### Computed maximum atomic spin moments of selected crystals that contain rubidium

The calculations used r2SCAN as implemented in VASP 6.6.1. They were carried out for 9 crystals that contain rubidium. The table gives the resulting maximum atomic spin moments. The geometries come from a prior relaxation with PBE+U. The mean atomic mass is not a result of the calculations. It follows from the formula.

```
crystal    structure  mean atomic mass (u)  max. spin moment of an atom (μB)
RbTa2FeO7     Pmc2_1                    56                               4.1
CsRb2NiF6        R-3                    48                               1.0
Rb3NiF5       P4/mbm                    46                               1.7
Rb2KMnF5      P4/mbm                    40                               4.5
Rb3Mn2F9    P6_3/mmc                    38                               3.8
RbVMn4O7      Cmc2_1                    36                               4.4
RbCrOF3         Pbam                    35                               2.1
RbCr11O17        R3m                    32                               3.5
RbVF6       P4_2/mcm                    31                               0.0
```

The largest maximum atomic spin moment in the table belongs to Rb2KMnF5, with 4.5 μB. The smallest belongs to RbVF6, with 0.0 μB. Sorting the crystals by maximum atomic spin moment does not put them in any clear order of mean atomic mass. Split the table into the 3 crystals that contain manganese and the others. The mean maximum atomic spin moment is 4.2 μB in the first group. It is 2.1 μB in the second.